Calculated band gap and volume per atom for crystals that contain barium

The following table gives calculated band gap and volume per atom for 13 crystals that contain barium. The calculations used AM05 and were carried out with SIESTA 5.4.2.

```
crystal                    band gap (eV)  volume per atom (Å³)
BaMg2Bi2 (P-3m1)                   0.583                  33.8
Ba2N (R-3m)                        0.000                  32.6
BaIF (P4/nmm)                      4.227                  29.0
BaCd2S3 (Cmmm)                     0.000                  27.2
BaAlSi (P-6m2)                     0.000                  27.0
BaMg2P2 (P-3m1)                    1.167                  25.0
BaGa3Pt (I4mm)                     0.000                  21.5
BaSrO2 (P-6m2)                     2.653                  18.5
BaPbO3 (Imma)                      0.184                  16.3
Ba3SrTa2O9 (P-3m1)                 3.403                  15.5
BaSr2Hf3O9 (P4/mmm)                3.563                  14.0
BaTaO3 (cubic perovskite)          0.000                  13.6
BaSr2Ti3O9 (P4/mmm)                1.771                  12.1
```

Values of the volume per atom lie between 12.1 Å³, for BaSr2Ti3O9, and 33.8 Å³, for BaMg2Bi2. These data do not suggest a clear dependence of the volume per atom on the band gap. The 6 crystals that contain oxygen have a mean volume per atom of 15.0 Å³, compared with 28.0 Å³ for the others.